For 11 crystals that contain selenium, the shear modulus, effective hole mass and bulk modulus were calculated with PBE+D3(BJ) using VASP 6.6.1, and the results are given in the following table. The column of mean atomic mass followed from the formula alone and was not part of the calculated results.

```
crystal	structure	shear modulus (GPa)	mean atomic mass (u)	hole mass (mₑ)	bulk modulus (GPa)
ZrHfSeS3	P3m1	27.8	74.1	0.30	39
GaSe	P6_3mc	19.6	74.3	0.21	32
ZrHfSe2S2	P3m1	27.2	82.0	0.33	38
Zn3Te2Se	P3m1	23.8	88.4	0.19	53
Hf2SeS3	P3m1	28.2	88.7	0.30	39
In4Se3S	Pm	15.0	91.0	0.13	28
InSe	P6_3/mmc	13.8	96.9	0.12	26
HfPtSe2S2	P2/m	21.9	99.3	0.51	38
Sb4Te3Se3	Pmn2_1	11.7	110.7	0.75	32
W2TeSe3	Pmc2_1	43.2	122.0	0.97	54
WTeSe	P-6m2	44.4	130.1	0.58	54
```

A mean bulk modulus of 48 GPa was found for the 4 crystals that contain tellurium, against 34 GPa for the rest. A higher shear modulus was usually found in the crystals whose bulk modulus was higher. Compared with ZrHfSeS3, Zn3Te2Se had a higher bulk modulus, 53 GPa against 39 GPa, and yet a lower shear modulus, 23.8 GPa against 27.8 GPa, contrary to the tendency.